Density, volume per atom and net spin moment per atom of crystals of space group Pnma

The table below lists the density, volume per atom and net spin moment per atom of 13 crystals of space group Pnma, calculated with PBEsol in VASP 6.6.1.

| crystal | density (g/cm³) | volume per atom (Å³) | net moment per atom (μB) |
|---|---|---|---|
| CePtSn | 11.385 | 22.1 | 0.08 |
| LiV2O5 | 3.362 | 11.7 | 0.12 |
| Co2Si | 7.883 | 10.2 | 0.15 |
| SrNiO2 | 6.016 | 12.3 | 0.32 |
| MnCoB | 8.019 | 8.6 | 0.37 |
| YVO3 | 5.705 | 10.9 | 0.40 |
| LaFeO3 | 7.208 | 11.2 | 0.58 |
| FeSO4 | 3.618 | 11.6 | 0.67 |
| LiMnPO4 | 3.497 | 10.6 | 0.71 |
| FePO4 | 3.794 | 11.0 | 0.78 |
| Fe3C | 8.251 | 9.0 | 1.24 |
| GdScO3 | 6.730 | 12.3 | 1.40 |
| MnCoBi | 10.645 | 16.8 | 1.46 |

In this table, the volume per atom and the density show no clear relation. To get a density, divide the mean atomic mass (in u) by the volume per atom (in Å³) and multiply by 1.6605. The result is in g/cm³. Splitting the table helps here: 8 crystals contain oxygen, with a mean density of 4.991 g/cm³, against 9.237 g/cm³ for the others. With a volume per atom of 11.2 Å³, LaFeO3 is very close to FePO4 at 11.0 Å³. In density, however, the two are well apart, at 7.208 g/cm³ and 3.794 g/cm³.